The following table gathers the mean nearest-neighbour distance and interlayer binding energy of 18 sheets that contain sulfur. All values come from calculations with PBE+D3(BJ), carried out in VASP.

```
crystal                          form  mean nearest-neighbour distance (Å)  binding energy of the two layers (J/m²)
ZrSeS          turned 180°, S over Zr                                 2.60                                   0.3777
MoTeS    turned 180°, S over a hollow                                 2.52                                   0.5229
MoS2     turned 180°, S over a hollow                                 2.40                                   0.4672
TaTeS           turned 180°, S over S                                 2.58                                   0.6146
HfSeS             parallel, S over Se                                 2.58                                   0.2693
BiSbS3          turned 180°, S over S                                 2.73                                   0.1977
GaInSeS        turned 180°, S over Se                                 2.51                                   0.1892
InS             turned 180°, S over S                                 2.53                                   0.1781
GeSeS          turned 180°, S over Se                                 2.48                                   0.2243
NbSO        parallel, O over a hollow                                 2.22                                   0.4519
GaS               parallel, S over Ga                                 2.34                                   0.2885
VS2         parallel, S over a hollow                                 2.34                                   0.5597
WTeS               parallel, S over W                                 2.52                                   0.5987
GaInS2   turned 180°, S over a hollow                                 2.44                                   0.2849
WS2                parallel, S over W                                 2.41                                   0.5273
SiSnCS         turned 180°, Sn over S                                 2.01                                   0.2231
Ta2SiS2           parallel, S over Si                                 2.50                                   0.5613
SnS2           turned 180°, S over Sn                                 2.58                                   0.3015
```

The mean nearest-neighbour distance is largest for BiSbS3, where it reaches 2.73 Å, and smallest for SiSnCS, where it comes to 2.01 Å. In this table, the interlayer binding energy and the mean nearest-neighbour distance show no clear relation to each other.